## Crystals of space group C2/m: mean nearest-neighbour distance and formation energy

Below are mean nearest-neighbour distance and formation energy of 16 crystals of space group C2/m. All values were calculated with r2SCAN in VASP.

\begin{tabular}{lrr}
\hline
crystal & mean nearest-neighbour distance (Å) & formation energy (eV/atom) \\
\hline
SiGePb2O8 & 1.87 & -1.531 \\
ScFeAu2O4 & 2.05 & -1.746 \\
MgVO2 & 2.08 & -2.642 \\
Y5Al3N8 & 2.10 & -1.547 \\
Ti2CN & 2.12 & -1.548 \\
Hf3Ti2NbN6 & 2.18 & -1.843 \\
ZrNb5C6 & 2.24 & -0.767 \\
CaTiPd4P4 & 2.35 & -0.712 \\
Cu6Ag & 2.52 & 0.060 \\
NbW2Si4Ge2 & 2.63 & -0.222 \\
Sc5Al2As7 & 2.66 & -1.163 \\
NbWGe4 & 2.72 & -0.079 \\
Cd3SeS2 & 2.72 & -0.685 \\
Cd5PbTe6 & 3.04 & -0.418 \\
LiAgBi2I8 & 3.05 & -0.777 \\
Pb3TeSe2 & 3.10 & -0.614 \\
\hline
\end{tabular}

Crystals with a larger mean nearest-neighbour distance mostly have a higher formation energy as well. LiAgBi2I8 does not fit this trend. Its mean nearest-neighbour distance is larger than that of Cu6Ag (3.05 Å against 2.52 Å), yet its formation energy is lower (−0.777 eV/atom against 0.060 eV/atom).